Band gaps for crystals of space group P-3m1: calculated values

For 8 crystals of space group P-3m1, we calculated band gaps with PBE as implemented in GPAW 26.7.0, and the results are collected below. The crystal structures had been relaxed beforehand, using r2SCAN. Unlike the other columns, the mean atomic mass needs no calculation, since the formula fixes it.

| crystal | mean atomic mass (u) | band gap (eV) |
|---|---|---|
| Al3Pt2 | 94.22 | 0.00 |
| CaCd2As2 | 82.95 | 0.27 |
| Hf4Mo2CN5 | 82.33 | 0.00 |
| LaAl2Ge2 | 67.63 | 0.00 |
| CaBe2As2 | 41.59 | 0.64 |
| ScInBN3 | 35.43 | 0.00 |
| ScGaBN3 | 27.92 | 0.71 |
| ScAlBN3 | 20.79 | 1.12 |

As a rule, crystals with a higher mean atomic mass here have a smaller band gap, though not every pair follows it. Look at CaCd2As2 and ScInBN3 to see that the rule is not strict: CaCd2As2 has a higher mean atomic mass (82.95 u against 35.43 u), but a larger band gap (0.27 eV against 0.00 eV).